## Change in volume per atom and density of states near the Fermi level of point defects in crystals that contain aluminium: calculated values

This table gathers change in volume per atom and density of states near the Fermi level for 13 point defects in crystals that contain aluminium. All of them came from r2SCAN calculations run in VASP.

| crystal | crystal structure | defect | change in volume (%) | DOS within 0.4 eV of the Fermi level (states/eV per atom) |
|---|---|---|---|---|
| AlInAs2 | P-3m1 | 12.5% Sn | 4.2 | 0.32 |
| Al3Ni2 | R-3m | 25% Pd | 3.9 | 0.57 |
| MgAl2Cu | Cmcm | 25% Au | 2.7 | 0.26 |
| Al | hcp | 3.12% In | 2.2 | 0.37 |
| YAl3 | Cu3Au type | Pb-doped, cell of 32 atoms | 1.9 | 0.31 |
| NbAl2Ru | I-4m2 | 20% Zr | 1.3 | 0.43 |
| Al2In2Sb3P | R3m | Ge-doped, cell of 32 atoms | 0.2 | 0.15 |
| Al2Cu | antifluorite | 25% Ge | 0.2 | 0.25 |
| Al2PN | R-3m | 14.3% C | -0.1 | 0.15 |
| Al4CuRu | P4/mmm | 3.12% Zn | -0.1 | 0.34 |
| Ti2AlN | P6_3/mmc | 25% Ga | -0.3 | 0.42 |
| ScAl2 | cubic Laves | 25% Hf | -1.6 | 0.43 |
| TiAl | P4/mmm | 25% B | -8.4 | 0.72 |

The densities of states near the Fermi level did not follow the changes in volume per atom in any evident way.